The table lists the density, Poisson's ratio, Debye temperature and formation energy of 12 crystals of space group P-4m2, all calculated with PET-OMat-S in UPET 0.3.1.

| crystal | density (g/cm³) | Poisson's ratio | elastic Debye temperature (K) | formation energy (eV/atom) |
|---|---|---|---|---|
| HfTaC2 | 10.64 | 0.35 | 324.1 | -0.27 |
| Hf2CoPd3Si4 | 9.26 | 0.33 | 350.5 | -0.69 |
| Mg3Zn3Se4S2 | 3.74 | 0.32 | 279.5 | -1.01 |
| MnFeNi3Cu3 | 8.51 | 0.32 | 399.8 | 0.02 |
| Hf2CoNi3Si4 | 8.67 | 0.32 | 408.9 | -0.75 |
| Zn3CdSe4 | 5.17 | 0.30 | 243.7 | -0.68 |
| In6Sb5As | 5.38 | 0.30 | 186.2 | -0.13 |
| GeSn2C | 5.90 | 0.29 | 272.3 | 0.60 |
| Mg2Cu2SnSb | 5.73 | 0.29 | 291.8 | -0.22 |
| Zr8N5 | 6.80 | 0.28 | 469.1 | -1.44 |
| AlInAs2 | 4.59 | 0.27 | 290.5 | -0.34 |
| PtSnS4 | 5.37 | 0.24 | 265.3 | -0.40 |

- The Debye temperature ranges from 186.2 K for In6Sb5As to 469.1 K for Zr8N5.
- There is a tendency for the Debye temperature to be higher in crystals whose density is higher.
- HfTaC2 and Zr8N5 go against the tendency. With 10.64 g/cm³ against 6.80 g/cm³, the density of HfTaC2 is higher, while its Debye temperature, 324.1 K, is lower than that of Zr8N5, 469.1 K.